Each of the 8 crystals that contain nitrogen below is given with its bulk modulus, Young's modulus, transverse speed of sound and Poisson's ratio. These were calculated with PET-OMAD-S in UPET 0.3.1.

```json
[
  {"crystal": "TiTaNbN3 (Amm2)", "bulk modulus (GPa)": 286, "Young's modulus (GPa)": 465.6, "transverse speed of sound (km/s)": 4.4, "Poisson's ratio": 0.229},
  {"crystal": "HfTi3N4 (Pm-3m)", "bulk modulus (GPa)": 247, "Young's modulus (GPa)": 383.4, "transverse speed of sound (km/s)": 4.4, "Poisson's ratio": 0.241},
  {"crystal": "ZrHf2CN2 (Imm2)", "bulk modulus (GPa)": 242, "Young's modulus (GPa)": 388.5, "transverse speed of sound (km/s)": 3.7, "Poisson's ratio": 0.232},
  {"crystal": "Mg4SiSn3N8 (R3m)", "bulk modulus (GPa)": 128, "Young's modulus (GPa)": 162.1, "transverse speed of sound (km/s)": 3.7, "Poisson's ratio": 0.289},
  {"crystal": "Hf2Si3GeN8 (Pm)", "bulk modulus (GPa)": 190, "Young's modulus (GPa)": 157.4, "transverse speed of sound (km/s)": 3.1, "Poisson's ratio": 0.362},
  {"crystal": "Mg3ZnW4N8 (C2/m)", "bulk modulus (GPa)": 256, "Young's modulus (GPa)": 418.8, "transverse speed of sound (km/s)": 4.0, "Poisson's ratio": 0.228},
  {"crystal": "TaN (rock salt)", "bulk modulus (GPa)": 374, "Young's modulus (GPa)": 402.9, "transverse speed of sound (km/s)": 3.1, "Poisson's ratio": 0.320},
  {"crystal": "TiGa3N4 (Pm-3m)", "bulk modulus (GPa)": 243, "Young's modulus (GPa)": 371.5, "transverse speed of sound (km/s)": 4.7, "Poisson's ratio": 0.245}
]
```

The Poisson's ratio ranges from 0.228 for Mg3ZnW4N8 to 0.362 for Hf2Si3GeN8. Crystals with a higher Poisson's ratio mostly have a lower Young's modulus. TaN and HfTi3N4 go against this. The Poisson's ratio of TaN is higher, 0.320 against 0.241. Yet its Young's modulus is higher, 402.9 GPa against 383.4 GPa.